Below are the volume per atom and density of 19 crystals that contain lanthanum. They were calculated, not measured. The method was LDA, and the program was VASP. The mean atomic mass depends only on the formula. It is not an output of the calculations.

| crystal | volume per atom (Å³) | density (g/cm³) | mean atomic mass (u) |
|---|---|---|---|
| LaTe (CsCl type) | 28.36 | 7.8 | 133.3 |
| LaNi2Ge2 (I4/mmm) | 16.45 | 8.1 | 80.3 |
| LaInPt (P-62m) | 22.63 | 11.0 | 149.6 |
| La5Mg (P-62m) | 30.60 | 6.5 | 119.8 |
| La3Mg (Fm-3m) | 30.10 | 6.1 | 110.3 |
| LaCuSb2 (P4/nmm) | 23.47 | 7.9 | 111.5 |
| LaC2 (I4/mmm) | 16.12 | 5.6 | 54.3 |
| LaAg (CsCl type) | 25.65 | 8.0 | 123.4 |
| LaMg (CsCl type) | 28.47 | 4.8 | 81.6 |
| LaH3 (I4/mmm) | 10.19 | 5.8 | 35.5 |
| LaBe (CsCl type) | 21.56 | 5.7 | 74.0 |
| LaSi2 (I4_1/amd) | 20.59 | 5.2 | 65.0 |
| LaN (P4/nmm) | 16.76 | 7.6 | 76.5 |
| LaP (CsCl type) | 17.06 | 8.3 | 84.9 |
| LaAgSb2 (P4/nmm) | 24.93 | 8.2 | 122.6 |
| LaB6 (Pm-3m) | 9.84 | 4.9 | 29.1 |
| La3Te4 (I-43d) | 30.15 | 7.3 | 132.4 |
| LaAuSb2 (P4/nmm) | 24.77 | 9.7 | 144.8 |
| LaCuSn3 (I4mm) | 23.71 | 7.8 | 111.7 |

Crystals with a higher mean atomic mass mostly have a larger volume per atom as well. An exception appears with LaInPt and La3Mg. With 149.6 u, LaInPt has the higher mean atomic mass, while La3Mg has 110.3 u. The volume per atom of LaInPt, 22.63 Å³, is smaller than the 30.10 Å³ of La3Mg. Sorted by volume per atom, the table starts with LaB6 at 9.84 Å³. It ends with La5Mg at 30.60 Å³. In the series LaCuSb2 23.47 Å³, LaAgSb2 24.93 Å³, LaAuSb2 24.77 Å³, one element moves down its group. The volume per atom does not change in one direction throughout. Taken together, the 3 crystals that contain magnesium average 29.72 Å³ in volume per atom. The remaining crystals average 20.77 Å³.